Below are PBEsol values of Debye temperature and formation energy for 9 crystals that contain tungsten, obtained with CP2K 2026.2.

\begin{tabular}{lrrr}
\hline
crystal & structure & elastic Debye temperature (K) & formation energy (eV/atom) \\
\hline
WO3 & P4/nmm & 528.7 & -2.26 \\
WO3 & P6/mmm & 578.9 & -2.24 \\
WMoPb2O8 & I-4 & 251.6 & -1.94 \\
WSnO5 & Cc & 387.3 & -1.83 \\
W2S3O3 & C2/m & 303.0 & -1.16 \\
NbWAsP3 & Cm & 489.0 & -0.55 \\
AlWSe4 & C2/m & 279.3 & -0.42 \\
PtW & P4/nmm & 308.0 & -0.22 \\
TiWC2 & Pmm2 & 563.7 & -0.19 \\
\hline
\end{tabular}

WO3 (P6/mmm) has the highest Debye temperature (578.9 K), WMoPb2O8 the lowest (251.6 K). Sorting by formation energy reveals no consistent pattern in the Debye temperature.